Crystals that contain aluminium: band gaps

Calculated values of band gaps follow for 10 crystals that contain aluminium. Method: revPBE. Program: FLEUR. Structures were not relaxed in these runs. They had been relaxed earlier with PBE. Mean atomic mass comes from the chemical formula, not from the calculations.

| crystal | mean atomic mass (u) | band gap (eV) |
|---|---|---|
| Sc4AlInFe2 (Pmmm) | 54 | 0.000 |
| Al2CoNi2 (I4/mmm) | 46 | 0.000 |
| AlCu (WC type) | 45 | 0.000 |
| AlGaAsN (R3m) | 46 | 0.000 |
| Al2PN (P3m1) | 25 | 0.000 |
| Al2GaInSb4 (P-4m2) | 91 | 0.358 |
| ScAl2InO6 (R3) | 31 | 3.428 |
| Sr2TaAlO6 (Fm-3m) | 48 | 3.684 |
| MgZrAl2O6 (R32) | 27 | 3.782 |
| YAlO3 (R-3c) | 33 | 5.096 |

In this table the band gap and the mean atomic mass show no clear relation. Mean band gap: 3.998 eV for the 4 crystals that contain oxygen, 0.060 eV for the rest.